Crystals of space group R-3m that contain selenium: formation energy and Fermi velocity

We report here the formation energy and Fermi velocity of 13 crystals of space group R-3m that contain selenium, as calculated at the PBEsol level in VASP.

```
crystal	formation energy (eV/atom)	mean Fermi velocity (×10⁵ m/s)
Cd2SeO	-0.63	3.5
Mn2SeO	-0.62	3.7
MgHgSe2	-0.60	3.5
VGaSe2	-0.47	4.4
ZnCdSe2	-0.43	4.3
VAgSe2	-0.33	1.5
GaHgSe2	-0.31	11.6
ZnHgSe2	-0.24	5.0
HgSbSe2	-0.16	7.3
TlAgSe2	-0.15	5.7
CuSbSe2	-0.13	6.4
Ag2SeS	-0.01	7.2
Cu2PSe	0.04	7.3
```

In general, the Fermi velocity tends to be higher where the formation energy is higher. The comparison of CuSbSe2 with GaHgSe2 runs counter to this trend. Although CuSbSe2 has the higher formation energy of the two (-0.13 eV/atom against -0.31 eV/atom), its Fermi velocity is lower (6.4 ×10⁵ m/s against 11.6 ×10⁵ m/s). Cu2PSe shows the highest formation energy (0.04 eV/atom) and Cd2SeO the lowest (-0.63 eV/atom).